All values in the table below are results of calculations with PBE in GPAW 26.7.0. They give the maximum atomic spin moment and surface energy of 6 films with (110) faces that contain platinum.

| crystal | crystal structure | film | max. spin moment of an atom (μB) | surface energy (J/m²) |
|---|---|---|---|---|
| FeNiPt2(110) | P4/mmm | 5.8 Å | 3.151 | 2.1 |
| NiPt(110) | P4/mmm | 3.8 Å | 0.902 | 2.0 |
| Fe3Pd2Pt(110) | P4/mmm | 5.8 Å | 3.136 | 1.9 |
| FeNi2Pt(110) | Pmmm | 8.5 Å | 3.006 | 1.7 |
| Al2CoPt(110) | P4/mmm | 8.5 Å | 0.346 | 1.4 |
| MnPtSb(110) | half-Heusler | 11.0 Å | 3.878 | 1.0 |

- With respect to the maximum atomic spin moment, the extremes are MnPtSb(110) at 3.878 μB and Al2CoPt(110) at 0.346 μB.
- The surface energy gives no reliable indication of the maximum atomic spin moment in this set.
- Averaged over the 3 crystals that contain iron, the maximum atomic spin moment is 3.098 μB, compared with 1.709 μB for the others.